Calculated mean nearest-neighbour distance and electron affinity of films that contain carbon

Using VASP and PBE, we calculated the mean nearest-neighbour distance and electron affinity of 11 films that contain carbon, and the table that follows lists them for each crystal.

| crystal | crystal structure | film | mean nearest-neighbour distance (Å) | electron affinity (eV) |
|---|---|---|---|---|
| Cs2SeC2SN2(100) | – | 8 Å, Se at the surface | 1.828 | 1.5 |
| KCaCO3F(11-20) | P-6m2 | 12.9 Å | 1.786 | 1.8 |
| MgAl2C2(10-11) | P-3m1 | 10.5 Å | 2.084 | 2.0 |
| CaMgC4(010) | Cm | 3.7 Å | 1.605 | 3.5 |
| MgC2(001) | I4/mmm | 5.6 Å | 1.576 | 3.6 |
| HfSiC2(11-20) | R3m | 5.0 Å | 1.932 | 3.6 |
| NbSiC2(11-20) | R3m | 6.4 Å | 1.896 | 4.0 |
| VAlC2(11-20) | P3m1 | 8.5 Å | 1.894 | 4.1 |
| Mg2Sn2TeC2S(11-20) | – | 8 Å, S at the surface | 2.270 | 4.4 |
| LiBC5(010) | Amm2 | 11.5 Å | 1.529 | 4.9 |
| Tl2CO(11-20) | P3m1 | 7.7 Å | 2.247 | 5.0 |

As for the electron affinity, the two ends of the range are marked by Tl2CO(11-20) with 5.0 eV and by Cs2SeC2SN2(100) with 1.5 eV. For this set of crystals, the electron affinity neither rises nor falls in any recognisable way with the mean nearest-neighbour distance.